**Results for crystals that contain oxygen: minimum direct gaps**

Below are 15 crystals that contain oxygen. Their minimum direct gaps come from calculations with optB86b-vdW, run in VASP. The atomic positions and cell shapes had already been relaxed with PBEsol. The present calculations start from those structures. One column needs no calculation at all. The mean atomic mass comes straight from the chemical formula.

```
crystal    structure  mean atomic mass (u)  minimum direct gap (eV)
Na6WSiO8          P2                  29.9                      3.1
SnSiO4          P2_1                  35.1                      3.1
ScAlBi2O6     P4/mmm                  58.6                      1.1
Ce2ZrO6        P-3m1                  51.9                      1.8
ZrO2          Pca2_1                  41.1                      4.0
Zr2HfTiO8       Pmm2                  44.7                      1.8
ZrO2          P2_1/c                  41.1                      3.7
ZrHfO4          Pmmn                  55.6                      4.2
Ca2ZrTiO6       I4/m                  31.5                      2.9
TiO2            Pbcn                  26.6                      2.7
BeMoO4           I-4                  28.2                      4.3
NaCoO2          R-3m                  28.5                      1.1
Sr2ZrTiO6       I4/m                  41.0                      2.7
YVO4        I4_1/amd                  34.0                      2.9
SnO2            Pbcn                  50.2                      1.3
```

Put the minimum direct gap column next to the mean atomic mass column and no pattern appears. In this set there is no clear link between them.